Table of electronic permittivity and density for crystals that contain aluminium

For 7 crystals that contain aluminium, the electronic permittivity and density were calculated with PBEsol+D3(BJ) using the unnamed code, and the results are given in the following table.

| crystal | structure | electronic relative permittivity | density (g/cm³) |
|---|---|---|---|
| AlAuS2 | P6_3/mmc | 8.45 | 6.51 |
| AlAgO2 | P6_3/mmc | 6.06 | 6.46 |
| ScAl2Ag3O6 | C2/m | 6.23 | 6.25 |
| AlCuO2 | P6_3/mmc | 5.80 | 5.25 |
| AlGaAg2S4 | I-4 | 6.80 | 4.53 |
| AlAgS2 | I-42d | 6.19 | 4.11 |
| AlCuS2 | P6_3/mmc | 7.31 | 3.64 |

Across these crystals, the density varied without any evident pattern with respect to the electronic permittivity. The 4 crystals that contain sulfur had a mean electronic permittivity of 7.19, compared with 6.03 for the others.